# Calculated values of density and volume per atom across elemental crystals

Using PET-OMat-S as implemented in UPET, we computed the density and volume per atom of 13 elemental crystals. The table below summarizes these values.

\begin{tabular}{lrr}
\hline
crystal & density (g/cm³) & volume per atom (Å³) \\
\hline
Hf (Ibam) & 13.1 & 22.643 \\
Ge (C2/m) & 4.8 & 24.993 \\
Li (R-3m) & 0.6 & 20.029 \\
Ta (I4/mmm) & 16.1 & 18.663 \\
Mn (Fmmm) & 8.1 & 11.310 \\
Se (C2/m) & 5.5 & 23.900 \\
Al (Ia-3d) & 1.9 & 23.723 \\
Ag (P6\_3/mmc) & 10.0 & 17.832 \\
Ag (R-3m) & 10.1 & 17.819 \\
C (I4/mmm) & 3.3 & 6.020 \\
Ta (fcc) & 15.9 & 18.902 \\
Ag (C2/m) & 10.0 & 17.865 \\
In (fcc) & 6.9 & 27.522 \\
\hline
\end{tabular}

The volume per atom does not follow the density in any evident way across this set. To obtain the density in g/cm³, the mean atomic mass in u is divided by the volume per atom in Å³, and the result is multiplied by 1.6605.